## Calculated formation energy and density for crystals of two elements

For this exercise we calculated the formation energy and density of 8 crystals of two elements with PET-MAD-S 1.6, using UPET 0.3.1, and collected the results in the table.

```
crystal  structure  formation energy (eV/atom)  density (g/cm³)
PdIr          R-3m                       0.031             17.1
Cu5W        P6_322                       0.353             11.2
NaPb     CsCl type                      -0.225              7.0
TaGe2         Fddd                      -0.193             11.3
WMo2         P-3m1                      -0.001             13.1
CaCl2         Pnma                      -2.703              2.7
CsF      rock salt                      -2.879              4.6
MgAg          Cmcm                      -0.154              5.8
```

Crystals with a higher formation energy mostly have a higher density as well, although this is a tendency rather than a strict rule. A counterexample is found in Cu5W and WMo2: 0.353 eV/atom against -0.001 eV/atom in formation energy, so Cu5W has the higher formation energy, but 11.2 g/cm³ against 13.1 g/cm³ in density, so its density is lower. The density is highest for PdIr, at 17.1 g/cm³, and lowest for CaCl2, at 2.7 g/cm³.